### Electron affinity and minimum direct gap of sheets that contain hafnium

The table lists electron affinity and minimum direct gap for 9 sheets that contain hafnium. All values were calculated with r2SCAN+D3(BJ) in GPAW 26.7.0.

```
crystal                        form  electron affinity (eV)  minimum direct gap (eV)
HfS2                   single layer                   5.069                    2.412
Hf3SeS5                    3 layers                   5.119                    1.882
HfPtS4                     2 layers                   5.312                    1.399
ZrHfTiS6                   2 layers                   5.545                    1.384
HfSnSe2S2                  2 layers                   6.248                    1.088
HfSeS                      5 layers                   5.147                    0.969
HfTeSe      turned 180°, Se over Hf                   4.766                    0.956
Hf3Te2Se3S                 2 layers                   4.832                    0.439
Zr2HfTiSe8                 2 layers                   5.382                    0.383
```

The largest electron affinity belongs to HfSnSe2S2. The smallest belongs to HfTeSe. Between the minimum direct gap and the electron affinity, this table shows no clear connection.